Surface energy, electron affinity, mean nearest-neighbour distance and band gap were calculated for 13 films that contain gallium with PBE in VASP and are collected below.

```json
[
  {"crystal": "AlGaWO6(100)", "crystal structure": "P-42_1m", "film": "4.6 Å", "surface energy (J/m²)": 0.9, "electron affinity (eV)": 5.2, "mean nearest-neighbour distance (Å)": 1.8095, "band gap (eV)": 2.48},
  {"crystal": "Al2GaAs3(100)", "crystal structure": "I-4m2", "film": "6.0 Å", "surface energy (J/m²)": 0.7, "electron affinity (eV)": 4.9, "mean nearest-neighbour distance (Å)": 2.4704, "band gap (eV)": 0.34},
  {"crystal": "AlGaO3(10-11)", "crystal structure": "R-3", "film": "8.1 Å", "surface energy (J/m²)": 1.6, "electron affinity (eV)": 4.6, "mean nearest-neighbour distance (Å)": 1.8181, "band gap (eV)": 2.59},
  {"crystal": "Ga2AsN(11-20)", "crystal structure": "R3m", "film": "5.5 Å", "surface energy (J/m²)": 0.4, "electron affinity (eV)": 4.6, "mean nearest-neighbour distance (Å)": 2.0654, "band gap (eV)": 0.33},
  {"crystal": "AlGaAsN(11-20)", "crystal structure": "R3m", "film": "7.2 Å", "surface energy (J/m²)": 0.2, "electron affinity (eV)": 4.6, "mean nearest-neighbour distance (Å)": 2.0218, "band gap (eV)": 0.42},
  {"crystal": "Ga2Ge2O7(001)", "crystal structure": "C2/c", "film": "4.6 Å", "surface energy (J/m²)": 0.9, "electron affinity (eV)": 4.2, "mean nearest-neighbour distance (Å)": 1.7730, "band gap (eV)": 2.67},
  {"crystal": "Al2Ga3AsP4(100)", "crystal structure": "Imm2", "film": "7.9 Å", "surface energy (J/m²)": 0.8, "electron affinity (eV)": 4.1, "mean nearest-neighbour distance (Å)": 2.3640, "band gap (eV)": 1.34},
  {"crystal": "Ga2In3As5(010)", "crystal structure": "Cm", "film": "8.5 Å", "surface energy (J/m²)": 0.5, "electron affinity (eV)": 4.0, "mean nearest-neighbour distance (Å)": 2.5365, "band gap (eV)": 0.89},
  {"crystal": "GaIn2AsP2(010)", "crystal structure": "Imm2", "film": "4.2 Å", "surface energy (J/m²)": 0.4, "electron affinity (eV)": 3.9, "mean nearest-neighbour distance (Å)": 2.4569, "band gap (eV)": 1.17},
  {"crystal": "Al2GaIn2Sb5(100)", "crystal structure": "Imm2", "film": "9.1 Å", "surface energy (J/m²)": 0.4, "electron affinity (eV)": 3.9, "mean nearest-neighbour distance (Å)": 2.7211, "band gap (eV)": 0.84},
  {"crystal": "GaInP2(100)", "crystal structure": "Pmn2_1", "film": "8.1 Å", "surface energy (J/m²)": 0.5, "electron affinity (eV)": 3.7, "mean nearest-neighbour distance (Å)": 2.4015, "band gap (eV)": 1.71},
  {"crystal": "AlGa4P5(100)", "crystal structure": "I-4", "film": "8.7 Å", "surface energy (J/m²)": 1.1, "electron affinity (eV)": 3.4, "mean nearest-neighbour distance (Å)": 2.3827, "band gap (eV)": 1.21},
  {"crystal": "Li2AlGaO4(010)", "crystal structure": "C2/m", "film": "5.8 Å", "surface energy (J/m²)": 1.5, "electron affinity (eV)": 3.2, "mean nearest-neighbour distance (Å)": 1.8659, "band gap (eV)": 3.11}
]
```

The highest surface energy belongs to AlGaO3(10-11) (1.6 J/m²) and the lowest to AlGaAsN(11-20) (0.2 J/m²). In most rows a larger band gap goes with a higher surface energy.

Counterexample: band gap of GaIn2AsP2(010) is larger than that of Al2GaAs3(100) (1.17 eV, 0.34 eV), yet the surface energy of GaIn2AsP2(010) is lower (0.4 J/m², 0.7 J/m²). Averaged over the 4 crystals that contain oxygen, the surface energy is 1.2 J/m². Over the rest it is 0.6 J/m².